Data set of crystals with the fluorite structure: lattice parameter a, density and formation energy

The lattice parameter a, density and formation energy listed here for 8 crystals with the fluorite structure are calculated values. We obtained them with LAK in VASP 6.6.1. No calculation went into the mean atomic mass. It is derived from the formula of each crystal.

```
crystal   a (Å)  mean atomic mass (u)  density (g/cm³)  formation energy (eV/atom)
PdSi2    5.8159                    54            5.490                      0.0730
BaBr2    7.7762                    99            4.197                     -2.7070
CaBr2    7.1697                    67            3.602                     -2.3679
CdBr2    7.0447                    91            5.172                     -0.9997
SnO2     5.1030                    50            7.533                     -1.7046
SbO2     5.2723                    51            6.968                     -1.0802
HfO2     5.0720                    70           10.715                     -3.8537
TiO2     4.8388                    27            4.682                     -3.1386
```

As a rule, the mean atomic mass is higher where the lattice parameter a is larger. This is a tendency, not a strict law. PdSi2 and HfO2 go against this tendency. PdSi2 has the larger lattice parameter a of the two (5.8159 Å against 5.0720 Å), yet its mean atomic mass (54 u) is lower than that of HfO2 (70 u).

BaBr2 has the largest lattice parameter a in the table, at 7.7762 Å. The smallest lattice parameter a belongs to TiO2, at 4.8388 Å. If you separate the 3 crystals that contain bromine from the others, their mean lattice parameter a is 7.3302 Å, against 5.2204 Å for the remainder.